The density and minimum optical phonon frequency of 13 crystals of space group P-31m were calculated with PBEsol in VASP 6.6.1, and the results are collected in the following table.

| crystal | density (g/cm³) | min. optical phonon at Γ (cm⁻¹) |
|---|---|---|
| Nb6CN2 | 8.3 | 158.3 |
| CdAs2O6 | 5.9 | 133.5 |
| CrIn2O6 | 6.2 | −133.6 |
| SrPd2O6 | 5.4 | 119.3 |
| PtAs2O6 | 7.6 | 163.0 |
| V6CN2 | 6.2 | 200.3 |
| SrPt2O6 | 7.6 | 120.2 |
| In2MoO6 | 6.6 | 53.4 |
| PbAs2O6 | 6.5 | 84.8 |
| BaW2O6 | 7.3 | 67.2 |
| SrBi2O6 | 6.9 | 81.7 |
| GaSiO3 | 4.2 | 183.5 |
| Ta6CN2 | 15.6 | 122.5 |

The minimum optical phonon frequency does not follow the density in any obvious way here. Consider V6CN2 6.2 g/cm³, Nb6CN2 8.3 g/cm³, Ta6CN2 15.6 g/cm³. Here one element moves down its group while the rest stays the same, and the density grows with every step.

The density is highest for Ta6CN2, at 15.6 g/cm³, and lowest for GaSiO3, at 4.2 g/cm³. For the 3 crystals that contain carbon, the density averages 10.0 g/cm³, whereas the remaining crystals have a mean of 6.4 g/cm³. Before reading the table further, recall the convention used for phonon frequencies. A negative value stands for an imaginary frequency, so any crystal showing one cannot be stable in the structure that was computed.